## Table of mean nearest-neighbour distance and Young's modulus for crystals of three elements

We ran PET-OMAD-S calculations in UPET 0.3.1 on 16 crystals of three elements, and the table shows the resulting mean nearest-neighbour distance and Young's modulus. The mean atomic mass is not a result of the calculations but follows directly from the chemical formula.

| crystal | mean nearest-neighbour distance (Å) | Young's modulus (GPa) | mean atomic mass (u) |
|---|---|---|---|
| Al4AsP3 (P-43m) | 2.3841 | 103.69 | 34 |
| ZnGeP2 (I-42d) | 2.3361 | 117.99 | 50 |
| Hf3Si3N8 (P31c) | 1.8188 | 106.23 | 52 |
| Mg5Zn5Au2 (Pm) | 2.7329 | 53.42 | 70 |
| AlInSe3 (R-3) | 2.5681 | 68.48 | 76 |
| Sr4IBr7 (Cm) | 3.0360 | 14.70 | 86 |
| CsGeBr3 (R3m) | 2.8497 | 22.70 | 89 |
| TaNbSi (Fmmm) | 2.6018 | 194.28 | 101 |
| RuWSi (half-Heusler) | 2.4951 | 172.71 | 104 |
| CsRbI2 (P4/mmm) | 3.7388 | 11.51 | 118 |
| CaPb3Se4 (Pm-3m) | 3.0294 | 61.11 | 122 |
| Hg4Se3S (P-4m2) | 2.6159 | 37.59 | 134 |
| Pb4Se3S (Imma) | 2.9909 | 57.37 | 137 |
| TiTa2W (C2/c) | 2.7805 | 85.18 | 148 |
| CuAu3Sn2 (Immm) | 2.7248 | 69.89 | 149 |
| AgPtIr3 (R3m) | 2.6984 | 319.78 | 176 |

- Looking at the Young's modulus, the values span from 11.51 GPa for CsRbI2 to 319.78 GPa for AgPtIr3.
- The mean nearest-neighbour distance and the Young's modulus broadly move in opposite directions here, with a larger mean nearest-neighbour distance typically paired with a lower Young's modulus.
- AgPtIr3 and Al4AsP3 break the pattern: AgPtIr3 has the larger mean nearest-neighbour distance of the two (2.6984 Å versus 2.3841 Å), and still its Young's modulus (319.78 GPa) is higher than that of Al4AsP3 (103.69 GPa).
- Although the mean nearest-neighbour distance of Mg5Zn5Au2 (2.7329 Å) is almost equal to that of AgPtIr3 (2.6984 Å), the two crystals differ markedly in Young's modulus: 53.42 GPa against 319.78 GPa.
- Splitting the table helps here: the 3 crystals that contain silicon reach a mean Young's modulus of 157.74 GPa, and the remaining ones 78.72 GPa.